Calculated formation energy, mean nearest-neighbour distance, minimum direct gap and density of crystals that contain oxygen

We calculate the formation energy, mean nearest-neighbour distance, minimum direct gap and density of 9 crystals that contain oxygen with vdW-DF-C09, using SIESTA, and collect the results in the table below. Calculations of this kind do not show whether all of these crystals can be made, and some of them exist only on paper.

```
crystal,structure,formation energy (eV/atom),mean nearest-neighbour distance (Å),minimum direct gap (eV),density (g/cm³)
NaScTi2O6,P4/mmm,-3.106,2.050,1.94,3.914
NaLaTi2O6,P4/mmm,-3.367,2.082,2.19,5.041
GaHO2,R-3m,-0.897,1.989,0.88,5.412
ZrO2,fluorite,-3.734,2.199,3.72,6.253
Ca2TaBiO6,P2_1/c,-2.720,2.104,0.26,6.783
LaGaO3,cubic perovskite,-3.017,2.103,3.57,7.269
Ba2BiSbO6,R-3,-2.340,2.202,2.28,7.325
Ba2HfTiO6,Fm-3m,-3.621,2.174,2.42,7.341
SnPbO3,cubic perovskite,-1.475,2.229,1.66,8.902
```

At the top of the range for minimum direct gap stands ZrO2 with 3.72 eV. At the bottom stands Ca2TaBiO6 with 0.26 eV. As a rule, where the minimum direct gap is larger, the formation energy is lower.

Compare LaGaO3 with NaLaTi2O6: LaGaO3 has the larger minimum direct gap, 3.57 eV against 2.19 eV, while its formation energy of -3.017 eV/atom is higher than the -3.367 eV/atom of NaLaTi2O6. We see the same break for Ba2BiSbO6 compared with NaScTi2O6. The minimum direct gap of Ba2BiSbO6 is larger, at 2.28 eV against 1.94 eV for NaScTi2O6, while its formation energy is higher, at -2.340 eV/atom against -3.106 eV/atom.